Below are 15 crystals that contain titanium with their Young's modulus and transverse speed of sound, as calculated using UPET with PET-OMat-S.

```
crystal     structure  Young's modulus (GPa)  transverse speed of sound (km/s)
Ti2CoCu            Pm                   69.5                               1.9
HfTiRu3          P4mm                  172.3                               2.4
TiSiO4          I-4m2                  232.1                               4.9
ScTi2N       P6_3/mmc                  129.0                               3.4
TiNbAl2          Pmmm                  155.1                               3.5
TiNbSi4          Amm2                  220.0                               4.3
TiMnZnPb         Pmm2                   68.7                               1.7
Ti2V2Si3Ge       Fmm2                  157.5                               3.4
Ti2V2Si3Ge         Pm                  201.6                               3.9
YTiGa          P4/nmm                   85.2                               2.5
Ti3CN2           Cmcm                  437.3                               5.9
Ti4TeSe2S5         Cm                   55.2                               2.3
Y2TiMnO6       P2_1/m                  181.9                               3.7
TiNbAl6          C2/m                  205.6                               4.7
HfTiNb2N4        P2/m                  305.1                               3.6
```

As a general tendency, a higher Young's modulus goes with a higher transverse speed of sound in this table. One exception: HfTiNb2N4 has the higher Young's modulus (305.1 GPa against 205.6 GPa for TiNbAl6), yet its transverse speed of sound (3.6 km/s) is lower than that of TiNbAl6 (4.7 km/s). Splitting the table, the 3 crystals that contain nitrogen average 4.3 km/s in transverse speed of sound, while the remaining ones average 3.3 km/s. Transverse speed of sound ranges from 1.7 km/s for TiMnZnPb up to 5.9 km/s for Ti3CN2.